## Table of formation energy and degree of spin polarisation near the Fermi level for crystals of space group R-3m

This page collects 13 crystals of space group R-3m together with their formation energy and degree of spin polarisation near the Fermi level, which we calculated with PBE using SIESTA 5.4.2.

```
crystal	formation energy (eV/atom)	degree of spin polarisation (%)
MgCoO2	-1.7850	100.00
NaVSe2	-0.9414	100.00
Mn2Ni3O5	-0.9263	4.97
Mn2InNi4Sb	-0.1018	26.48
Fe2Co4SiSb	-0.1004	23.12
Mn2Co4HgGe	-0.0484	27.47
FeNi4Pt2	-0.0008	72.90
Fe2Co4SiPb	0.0229	29.87
Ni3Pt	0.0249	77.66
Fe2Co3Ni3	0.0489	79.04
Au4Ru	0.2070	1.20
FeNi4Au2	0.2394	76.56
CoAg3	0.2681	61.81
```

The degree of spin polarisation near the Fermi level does not follow the formation energy in any recognisable pattern across this set.